Calculations with SevenNet-l3i5 in SevenNet give the substitution energy, change in volume per atom and distance to the site's neighbours of the 6 lead-doped crystals collected in the table.

```
crystal   crystal structure                      defect  substitution energy (eV)  change in volume (%)  mean distance to neighbours (Å)
ScAlInN3               P3m1  Pb-doped, cell of 36 atoms                      1.60                  1.08                           2.2224
AlIn5As6                 Cm  Pb-doped, cell of 24 atoms                      0.78                  1.22                           2.7779
Y3In2N5                R-3m  Pb-doped, cell of 30 atoms                      1.79                  1.59                           2.4922
Al4Ga3P7                R3m  Pb-doped, cell of 42 atoms                      1.51                  1.79                           2.6342
NbAlRu2             Heusler  Pb-doped, cell of 32 atoms                      3.40                  1.94                           2.7937
AlF3                   Cmcm  Pb-doped, cell of 24 atoms                      6.97                  7.92                           2.3136
```

By and large, substitution energy and change in volume per atom rise together in this table, with a higher substitution energy usually meaning a larger change in volume per atom. Compare Pb-doped ScAlInN3 with Pb-doped AlIn5As6. The substitution energy of Pb-doped ScAlInN3 is 1.60 eV, that of Pb-doped AlIn5As6 0.78 eV, and yet the change in volume per atom of Pb-doped ScAlInN3 (1.08 %) is smaller than that of Pb-doped AlIn5As6 (1.22 %).

These are neutral defects, and the energies quoted assume that atoms are exchanged with the pure elements.